The band gaps of crystals of four elements

This table collects calculated values of band gaps for 14 crystals of four elements. The calculations used TPSSh as implemented in VASP 6.6.1. A separate relaxation with r2SCAN supplied the crystal structures. Unlike the other columns, the mean atomic mass requires no calculation beyond the formula.

| crystal | structure | band gap (eV) | mean atomic mass (u) |
|---|---|---|---|
| Ga2CdGeAs4 | I-42m | 0.68 | 78.0 |
| MgHgPb2As4 | I-4 | 0.00 | 117.4 |
| Ga2CdSiAs4 | I-42m | 1.05 | 72.5 |
| LuScB2O6 | R-3 | 5.85 | 33.8 |
| AlIn2Cu3O6 | C2/m | 1.60 | 45.3 |
| AlGa2As2P | P3m1 | 1.80 | 57.9 |
| Ca2AlAgS4 | I-42m | 2.87 | 42.9 |
| CaCu2GeSe4 | I-42m | 1.47 | 69.5 |
| Ga2CdSnAs4 | I-42m | 0.42 | 83.8 |
| CuCSN | P6_3mc | 2.86 | 30.4 |
| AlGa2Sb2P | P3m1 | 0.81 | 73.5 |
| GaIn2Cu3O6 | C2/m | 1.31 | 48.8 |
| CuTeCN | P6_3mc | 2.17 | 54.3 |
| CuSeCN | P6_3mc | 2.88 | 42.1 |

Among these crystals, LuScB2O6 reaches the largest band gap. The crystal with the smallest band gap is MgHgPb2As4. Crystals with a higher mean atomic mass tend to have a smaller band gap. One exception is AlGa2As2P. Its mean atomic mass of 57.9 u exceeds the 48.8 u of GaIn2Cu3O6, but its band gap (1.80 eV) is larger than that of GaIn2Cu3O6 (1.31 eV). The band gap falls steadily in the series Ga2CdSiAs4 1.05 eV, Ga2CdGeAs4 0.68 eV, Ga2CdSnAs4 0.42 eV, in which one element descends its group. A mean band gap of 0.79 eV holds for the 5 crystals that contain arsenic. The rest have a mean of 2.42 eV.